# Calculated density of states near the Fermi level and Fermi velocity of crystals of the CsCl type

This table collects calculated density of states near the Fermi level and Fermi velocity for 12 crystals of the CsCl type, obtained with PBEsol in FLEUR MaX-R8.1. Unlike the other columns, the mean atomic mass comes directly from the formula, not from the calculations.

```
crystal  DOS within 0.2 eV of the Fermi level (states/eV per atom)  mean Fermi velocity (×10⁵ m/s)  mean atomic mass (u)
LiAu                                                         0.246                           11.10                 102.0
NiSi                                                         0.281                            6.97                  43.4
NaCd                                                         0.432                           10.13                  67.7
MgPd                                                         0.451                            7.83                  65.4
NiGe                                                         0.489                            6.43                  65.7
NiSn                                                         0.556                            6.00                  88.7
ZnNi                                                         0.581                            4.80                  62.0
TaMo                                                         0.591                            8.01                 138.4
GdZn                                                         0.937                            3.40                 111.3
HfAu                                                         1.244                            3.84                 187.7
ZrAu                                                         1.308                            3.71                 144.1
CoRu                                                         1.672                            3.20                  80.0
```

The density of states near the Fermi level ranges from 0.246 states/eV per atom for LiAu to 1.672 states/eV per atom for CoRu. As a tendency, Fermi velocity and density of states near the Fermi level move in opposite directions across these crystals. Against this tendency, TaMo combines a higher Fermi velocity than NiGe (8.01 ×10⁵ m/s against 6.43 ×10⁵ m/s) with a density of states near the Fermi level that is higher (0.591 states/eV per atom against 0.489 states/eV per atom). Replacing one element by the next in its group raises the density of states near the Fermi level at each step: NiSi 0.281 states/eV per atom, NiGe 0.489 states/eV per atom, NiSn 0.556 states/eV per atom.